### Calculated band gaps of crystals that contain magnesium

We calculated the band gaps of 9 crystals that contain magnesium with vdW-DF2 in SIESTA. The results are collected in the table below. The crystal structures were relaxed beforehand with a different method, PBEsol. The column with the mean atomic mass was not calculated. It is obtained from the formula of each crystal.

| crystal | structure | mean atomic mass (u) | band gap (eV) |
|---|---|---|---|
| MgCd5Te3Se3 | P3m1 | 100.5 | 0.3 |
| Mg2ScTa | Pmm2 | 68.6 | 0.0 |
| CaMgO2 | P3m1 | 24.1 | 2.7 |
| MgCoO2 | P3m1 | 28.8 | 0.0 |
| MgGeO3 | C2/c | 29.0 | 2.5 |
| MgTiCo6C2 | P4/mmm | 45.0 | 0.0 |
| MgZnO2 | P3m1 | 30.4 | 2.0 |
| MgPb | C2/m | 115.8 | 0.0 |
| MgZnSi2N4 | Pc | 25.2 | 3.9 |

The band gap and the mean atomic mass tend to move in opposite directions: a larger band gap usually goes with a lower mean atomic mass. MgCd5Te3Se3 and MgCoO2 do not follow this tendency. MgCd5Te3Se3 has the larger band gap (0.3 eV against 0.0 eV), but its mean atomic mass is higher (100.5 u against 28.8 u). Calculations of this kind do not show whether all of these crystals can be made. Some of them exist only on paper.